For 13 crystals of two elements, the volume per atom and density were computed with PBE using the unnamed plane-wave code, and the results are collected in the following table. No calculation is involved in the mean atomic mass, which is determined by the formula.

```
crystal     structure  volume per atom (Å³)  mean atomic mass (u)  density (g/cm³)
CaTa2          P6/mmm                 21.48                133.99            10.36
CdH            P6/mmm                 15.63                 56.71             6.03
Li3Si2          P-3m1                 16.03                 15.40             1.59
Ge3Sb2           R-3m                 23.89                 92.28             6.41
As2F         P6_3/mmc                 16.23                 56.28             5.76
Os2N      cubic Laves                 15.15                131.49            14.41
WO3            P6/mmm                 15.29                 57.96             6.29
In3Se           P-3m1                 28.56                105.86             6.16
Fe3Pt2          P-6m2                 13.72                111.54            13.50
Zr2Br    antifluorite                 22.84                 87.45             6.36
Cs3Sn      Cu3Au type                 60.02                129.36             3.58
AlNi             C2/m                 12.60                 42.84             5.65
Ga7As          P4/mmm                 19.30                 70.37             6.06
```

The lowest density was calculated for Li3Si2, 1.59 g/cm³, whereas Os2N reaches the highest density in the set, 14.41 g/cm³. In general, the density is higher where the mean atomic mass is higher. This does not hold for Cs3Sn compared with WO3. With a higher mean atomic mass, 129.36 u versus 57.96 u, Cs3Sn nonetheless has a lower density, 3.58 g/cm³ versus 6.29 g/cm³. Heavier atoms are found in Cs3Sn than in WO3, yet Cs3Sn has the lower density. The cause is the volume per atom, which is 60.02 Å³ for Cs3Sn and 15.29 Å³ for WO3. A comparison of Os2N and Cs3Sn shows that a similar mean atomic mass (131.49 u, 129.36 u) does not imply a similar density (14.41 g/cm³, 3.58 g/cm³).